**Computed distance to the site's neighbours, change in volume per atom and density of states near the Fermi level across point defects in crystals that contain palladium**

The table lists the distance to the site's neighbours, change in volume per atom and density of states near the Fermi level of 13 point defects in crystals that contain palladium, calculated with PBEsol in VASP 6.6.1.

```
crystal     crystal structure                                             defect  mean distance to neighbours (Å)  change in volume (%)  DOS within 0.4 eV of the Fermi level (states/eV per atom)
AgAuPd2Sn2              P-3m1                         Hg-doped, cell of 36 atoms                           3.0152                  0.78                                                       0.31
CuPd2Sn                  Pmmm                                           12.5% Au                           2.8338                  1.41                                                       0.47
MnNi6Pd                P4/mmm                                           4.17% Zn                           2.5141                  0.72                                                       1.42
MnFeNi4Pd2             P4/mmm  12.5% Cu, +0.5% biaxial strain in the (001) plane                           2.5135                 -0.91                                                       0.82
PdTeSe                   P3m1                         Br-doped, cell of 27 atoms                           2.6298                 -0.06                                                       0.43
In2Pd3PCl                 R3m                          N-doped, cell of 28 atoms                           1.9954                 -1.42                                                       0.40
Al2Pd            antifluorite                                           12.5% Pt                           2.5485                  0.06                                                       0.39
PdIr2                  I4/mmm    20% In, −0.8% biaxial strain in the (001) plane                           2.7796                  1.89                                                       1.09
ZrTi2PdSi4                 Pm                                           6.25% Ge                           2.6398                  0.61                                                       0.48
Pd2SiGe                Pmn2_1                                             25% In                           2.7565                  2.14                                                       0.26
PdTe2               CdI2 type   11.1% Mo, −1% biaxial strain in the (0001) plane                           2.7057                  1.44                                                       0.51
LiPd                CsCl type                         Ag-doped, cell of 32 atoms                           2.5963                  0.82                                                       0.30
PdPtTe2Se2               P3m1                                            12.5% S                           2.4751                 -0.84                                                       0.39
```

The distance to the site's neighbours ranges from 1.9954 Å for N-doped In2Pd3PCl to 3.0152 Å for Hg-doped AgAuPd2Sn2. Most crystals with a larger change in volume per atom also show a larger distance to the site's neighbours, although the pattern is not strict. Compare MnNi6Pd with 4.17% Zn and Br-doped PdTeSe: the change in volume per atom is 0.72 % for MnNi6Pd with 4.17% Zn and -0.06 % for Br-doped PdTeSe, yet the distance to the site's neighbours of MnNi6Pd with 4.17% Zn, 2.5141 Å, is smaller than that of Br-doped PdTeSe, 2.6298 Å.